The table lists the density, shear modulus, Debye temperature and elastic constant C11 of 11 crystals that contain titanium, calculated with MACE-MPA-0+D3(BJ) in MACE 0.3.16.

| crystal | structure | density (g/cm³) | shear modulus (GPa) | elastic Debye temperature (K) | C11 (GPa) |
|---|---|---|---|---|---|
| TiNiSn | half-Heusler | 7.357 | 55 | 355.69 | 220.1 |
| BaSr2Ti4PbO12 | P4/mmm | 6.095 | 105 | 594.37 | 326.7 |
| TiMnIrGe | F-43m | 11.360 | 87 | 387.89 | 283.6 |
| TiNiSi | half-Heusler | 5.363 | 75 | 518.56 | 243.0 |
| SrTi2SnO6 | Fm-3m | 5.481 | 102 | 623.97 | 333.2 |
| La2TiPbO6 | R-3 | 7.005 | 37 | 311.34 | 232.7 |
| Ba2TiPbO6 | P4/mmm | 7.219 | 78 | 447.64 | 248.6 |
| TiNiGe | half-Heusler | 6.794 | 70 | 438.06 | 227.4 |
| BaTiO3 | R3m | 5.908 | 64 | 463.17 | 259.2 |
| BaCaTi2O6 | Fm-3m | 5.011 | 112 | 678.51 | 327.4 |
| SrTiO3 | cubic perovskite | 5.068 | 113 | 681.48 | 332.5 |

In general, a higher shear modulus went together with a higher elastic constant C11, although not in every case. The tendency did not hold for TiNiSi compared with BaTiO3: with a higher shear modulus (75 GPa against 64 GPa), TiNiSi had a lower elastic constant C11, 243.0 GPa against 259.2 GPa.

The 3 crystals that contain strontium had a mean elastic constant C11 of 330.8 GPa, compared with 255.2 GPa for the others. The highest elastic constant C11 in the table was found for SrTi2SnO6, at 333.2 GPa, and the lowest for TiNiSn, at 220.1 GPa. In the series TiNiSi 243.0 GPa, TiNiGe 227.4 GPa, TiNiSn 220.1 GPa, where only one element changed down its group, the elastic constant C11 dropped with each step.

These results did not indicate whether all listed crystals are accessible in practice, and some of them have been described only on paper.